Table of densities of states near the Fermi level for crystals that contain carbon

The densities of states near the Fermi level in this table rest on calculations with rSCAN in VASP and cover 18 crystals that contain carbon. The crystal structures come from an earlier relaxation with a different method, r2SCAN. The mean atomic mass listed here derives from the formula and needs no calculation.

```
crystal              DOS within 0.2 eV of the Fermi level (states/eV per atom)  mean atomic mass (u)
Ru2Mo2CN3 (P3m1)                                                         0.799                 56.01
V4CN3 (P3m1)                                                             0.699                 32.23
TaVCN (Pmm2)                                                             0.642                 64.48
Mn2C (I4/mcm)                                                            0.584                 40.63
ZrMo3CN3 (Amm2)                                                          0.504                 54.14
TaNb3CN3 (Pmm2)                                                          0.459                 64.21
Ti4Al2CN (P-3m1)                                                         0.444                 33.93
ZrV3CN3 (Amm2)                                                           0.416                 37.26
TiNbAlC (P-3m1)                                                          0.291                 44.94
Sr3Hf3In2C2 (P-4m2)                                                      0.255                105.20
Sn5C3 (Cm)                                                               0.227                 78.70
SiSn2C5 (P3m1)                                                           0.221                 40.70
ZrHf3PC3 (Pmmm)                                                          0.195                 86.71
Hf2Cr3CN4 (R-3m)                                                         0.189                 58.10
Si4GeC3 (P-4m2)                                                          0.159                 27.63
Si3GeC2 (P3m1)                                                           0.158                 30.15
GeSn4C3 (P-4m2)                                                          0.086                 72.94
Si3Ge2SnC2 (Pm)                                                          0.034                 46.53
```

The density of states near the Fermi level and the mean atomic mass show no clear relation in this table.